For 10 films with (11-20) faces we calculated the surface energy and mean nearest-neighbour distance with PET-OMat-S+D3(BJ) in UPET 0.3.1. The values are set out in the following table.

```
crystal              crystal structure    film  surface energy (J/m²)  mean nearest-neighbour distance (Å)
InSb(11-20)                   wurtzite   4.7 Å                    0.5                                2.820
GaAlSb2(11-20)                     R3m   6.6 Å                    0.7                                2.665
GaSb(11-20)                   wurtzite   6.5 Å                    0.6                                2.657
Ga2In3Sb2As3(11-20)                R3m   4.3 Å                    0.5                                2.572
GaInSbAs(11-20)                    R3m  10.8 Å                    0.7                                2.553
ZrHfNi2Sn2(11-20)                  R3m   8.7 Å                    2.3                                2.548
AlInAsP(11-20)                     R3m   4.0 Å                    0.7                                2.400
CdSnO3(11-20)                      R-3   8.2 Å                    1.3                                2.084
ScInN2(11-20)                     P3m1   3.5 Å                    1.6                                2.035
Al2InN3(11-20)                    P3m1   6.5 Å                    1.9                                1.877
```

On the whole, crystals with a larger mean nearest-neighbour distance have a lower surface energy. Compare GaAlSb2(11-20) with Ga2In3Sb2As3(11-20): mean nearest-neighbour distance 2.665 Å against 2.572 Å, surface energy 0.7 J/m² against 0.5 J/m². Here the larger mean nearest-neighbour distance comes with a higher surface energy, contrary to the tendency.

ZrHfNi2Sn2(11-20) and CdSnO3(11-20) are a further exception: ZrHfNi2Sn2(11-20) has the larger mean nearest-neighbour distance (2.548 Å against 2.084 Å), yet its surface energy, at 2.3 J/m², is higher than that of CdSnO3(11-20) at 1.3 J/m². The largest mean nearest-neighbour distance belongs to InSb(11-20) (2.820 Å) and the smallest to Al2InN3(11-20) (1.877 Å). GaInSbAs(11-20) and ZrHfNi2Sn2(11-20) have nearly the same mean nearest-neighbour distance (2.553 Å and 2.548 Å) but clearly different surface energies (0.7 J/m² and 2.3 J/m²).